This table contains 8 single layers that contain tellurium. Their ionisation energy and minimum direct gap were not taken from experiment but calculated with LDA in PySCF. Prior to these calculations, all structures were relaxed with rev-vdW-DF2.

```
crystal	ionisation energy (eV)	minimum direct gap (eV)
Ge2TeSe	4.430	0.7
GeSnSb4Te8	4.955	0.8
Sb4Te3Se3	5.069	0.9
GeSnBi4Te8	5.192	1.0
Ge2Bi3SbTe8	5.336	1.0
PbSb2Te4	5.351	1.0
PbBi2Te4	5.585	1.2
GaTe	5.500	1.7
```

Of all entries, GaTe has the largest minimum direct gap, at 1.7 eV, and Ge2TeSe the smallest, at 0.7 eV. A tendency is seen for the ionisation energy to be higher where the minimum direct gap is larger. Against this tendency, the ionisation energy of GaTe (5.500 eV) is lower than that of PbBi2Te4 (5.585 eV), even though the minimum direct gap of GaTe (1.7 eV) is larger than that of PbBi2Te4 (1.2 eV). Averaged over the 4 crystals that contain germanium, the minimum direct gap is 0.9 eV. For the other crystals the average is 1.2 eV.